### Calculated band gaps of crystals of space group Cm

Calculated with PW91 in SIESTA, the band gaps of 10 crystals of space group Cm are set out below. The structures used had previously been relaxed with PBEsol. Unlike the other values, the mean atomic mass is fixed by the formula and was not calculated.

| crystal | mean atomic mass (u) | band gap (eV) |
|---|---|---|
| Sc2TiSiO7 | 25.26 | 4.1 |
| Sc2Al3In2N7 | 35.61 | 2.3 |
| ZrTi3O8 | 30.23 | 2.3 |
| Y3Al3In2N8 | 43.09 | 1.2 |
| GaInN2 | 53.14 | 0.6 |
| Si7Ge | 33.65 | 0.4 |
| Fe3Co3Ni4Pd2 | 66.00 | 0.0 |
| Ga2In2Sb3As | 101.16 | 0.0 |
| HfTi2Nb3C3N3 | 52.58 | 0.0 |
| Ge3Sn2Te3Se2 | 99.61 | 0.0 |

- The mean band gap is 2.1 eV for the 3 crystals that contain titanium and 0.6 eV for the remainder.
- Crystals with a larger band gap tend to have a lower mean atomic mass.
- One departure from the tendency involves Y3Al3In2N8 and Si7Ge. Although Y3Al3In2N8 has the larger band gap of the two, at 1.2 eV against 0.4 eV, its mean atomic mass of 43.09 u is higher than the 33.65 u of Si7Ge.